**Crystals that contain mercury compared by mean nearest-neighbour distance and maximum zone-centre phonon frequency without LO shift**

Calculations with CHGNet 0.3.0, run in the chgnet package, provide the mean nearest-neighbour distance and maximum zone-centre phonon frequency without LO shift of the 13 crystals that contain mercury in the table below.

```
crystal       structure  mean nearest-neighbour distance (Å)  max. phonon at Γ, no LO shift (cm⁻¹)
MgHgW2O8             P2                                 1.94                                   783
CdCo4HgO8         F-43m                                 1.99                                   544
La2NiHgO6           R-3                                 2.05                                   491
MgCd2HgO4           R3m                                 2.15                                   515
HgO         zinc blende                                 2.28                                   225
Zn3HgS4           P-4m2                                 2.40                                   289
HgS            wurtzite                                 2.59                                   299
HgS              P6_3mc                                 2.60                                   275
HgSe           wurtzite                                 2.70                                   147
ZnCdHg2Te4        P-42m                                 2.77                                   127
NaHg2            P6/mmm                                 3.11                                    51
LaHg2            P6/mmm                                 3.12                                    78
LaHg          CsCl type                                 3.40                                    65
```

The mean nearest-neighbour distance ranges from 1.94 Å for MgHgW2O8 to 3.40 Å for LaHg. When we move to crystals whose maximum zone-centre phonon frequency without LO shift is higher, the mean nearest-neighbour distance mostly becomes smaller. The tendency does not hold for HgS (wurtzite) and HgO. Although HgS (wurtzite) has a higher maximum zone-centre phonon frequency without LO shift (299 cm⁻¹ against 225 cm⁻¹), its mean nearest-neighbour distance is larger than that of HgO (2.59 Å against 2.28 Å).